# Volume per atom and band gap of crystals that contain oxygen

This record gives calculated volume per atom and band gap for 7 crystals that contain oxygen. The calculations were run in VASP with SOGGA11. The mean atomic mass column was taken from the formula, not from the calculations.

\begin{tabular}{lrrr}
\hline
crystal & mean atomic mass (u) & volume per atom (Å³) & band gap (eV) \\
\hline
BaAl2O4 (P6\_322) & 36.47 & 15.69 & 5.1 \\
Sr2TiO4 (I4/mmm) & 41.01 & 14.32 & 2.0 \\
CrSbO3 (R3c) & 44.35 & 12.45 & 1.4 \\
Hf3SnO8 (P2) & 65.18 & 12.39 & 4.0 \\
InGaZnO4 (R3m) & 44.85 & 12.09 & 1.6 \\
RuSbO3 (R3c) & 54.17 & 11.20 & 0.0 \\
CoPtO2 (R-3m) & 71.50 & 10.16 & 0.0 \\
\hline
\end{tabular}

Similar volume per atom did not mean similar band gap here: CrSbO3 and Hf3SnO8 had 12.45 Å³ and 12.39 Å³, but 1.4 eV and 4.0 eV. In most cases, the crystals with the larger volume per atom also showed the larger band gap. Against the tendency, Sr2TiO4 shows a larger volume per atom than Hf3SnO8 (14.32 Å³ vs. 12.39 Å³), while its band gap is smaller (2.0 eV vs. 4.0 eV).